I calculated the density of states near the Fermi level and defect formation energy of 14 point defects in crystals that contain tantalum with PBE in Quantum ESPRESSO, and the results are in the table below.

```
crystal      crystal structure                                                                      defect  DOS within 0.4 eV of the Fermi level (states/eV per atom)  defect formation energy (eV)
ScTaInC                  P-6m2                        In vacancy (next to 6 In and 6 Ta), cell of 31 atoms                                                       0.50                           2.9
TiTaRu2                 P4/mmm                                                Ta vacancy, cell of 31 atoms                                                       0.48                           1.0
TaMo2N3                   Pmm2                                         Mo-on-Ta antisite, cell of 24 atoms                                                       0.47                           1.6
TaNbN                       Cm                                           Ta interstitial, cell of 28 atoms                                                       0.47                           9.0
TaWC                      P3m1                                                Ta vacancy, cell of 26 atoms                                                       0.44                           4.2
HfTa2NbC3                  R3m                           Nb-on-Ta antisite (6-fold site), cell of 28 atoms                                                       0.42                           0.1
TaSiC2                    P3m1                                  Si vacancy (site 1 of 2), cell of 31 atoms                                                       0.36                           5.7
TiTa2NbAl12               Pmmm                           Nb-on-Al antisite (site 5 of 6), cell of 32 atoms                                                       0.31                           0.9
TaC                     I4/mmm     O interstitial, −2% biaxial strain in the (001) plane, cell of 33 atoms                                                       0.29                           2.9
TaWSi4                    C2/m                                                Ta vacancy, cell of 35 atoms                                                       0.29                           4.1
Hf3TaNb2C6               P-3m1                                  Hf vacancy (site 1 of 2), cell of 35 atoms                                                       0.25                           6.4
TaNbN2                   P-3m1  B interstitial, +1.2% biaxial strain in the (0001) plane, cell of 33 atoms                                                       0.23                           3.8
TaNbC2                   P-6m2                                         Ta-on-Nb antisite, cell of 32 atoms                                                       0.23                          -0.1
TaN                      P-62m                                  Ta vacancy (3-fold site), cell of 35 atoms                                                       0.21                           4.3
```

Comparing the density of states near the Fermi level with the defect formation energy, there is no clear relation between them for this set of crystals. The In vacancy in ScTaInC has the highest density of states near the Fermi level in the table, 0.50 states/eV per atom, and the Ta vacancy in TaN the lowest, 0.21 states/eV per atom.

The defects are neutral, and their energies are for atoms exchanged with the pure elements.